The table gives calculated values for 7 crystals of space group R3m that contain phosphorus. It shows the elastic constant C12, elastic constant C44 and maximum zone-centre phonon frequency without LO shift. We used PET-OMAD-S in UPET 0.3.1 for all of them.

| crystal | C12 (GPa) | C44 (GPa) | max. phonon at Γ, no LO shift (cm⁻¹) |
|---|---|---|---|
| CdSiSbP | 75 | 16.53 | 328.1 |
| CdGeSbP | 71 | 19.11 | 290.8 |
| AlGa2In2P5 | 48 | 31.51 | 433.2 |
| Al3In2As2P3 | 47 | 28.56 | 435.4 |
| CdSnSbP | 55 | 15.34 | 272.8 |
| Ga7P3N4 | 74 | 50.80 | 639.5 |
| In4AsP3 | 42 | 25.74 | 323.7 |

There is a trend in the table. Crystals with a higher elastic constant C44 tend to have a higher maximum zone-centre phonon frequency without LO shift. The trend does not hold for CdGeSbP and CdSiSbP. CdGeSbP has an elastic constant C44 of 19.11 GPa and CdSiSbP one of 16.53 GPa. Still, the maximum zone-centre phonon frequency without LO shift of CdGeSbP is lower: 290.8 cm⁻¹ against 328.1 cm⁻¹. In the table, the maximum zone-centre phonon frequency without LO shift ranges from 272.8 cm⁻¹ for CdSnSbP to 639.5 cm⁻¹ for Ga7P3N4. So Ga7P3N4 has the highest maximum zone-centre phonon frequency without LO shift and CdSnSbP the lowest maximum zone-centre phonon frequency without LO shift.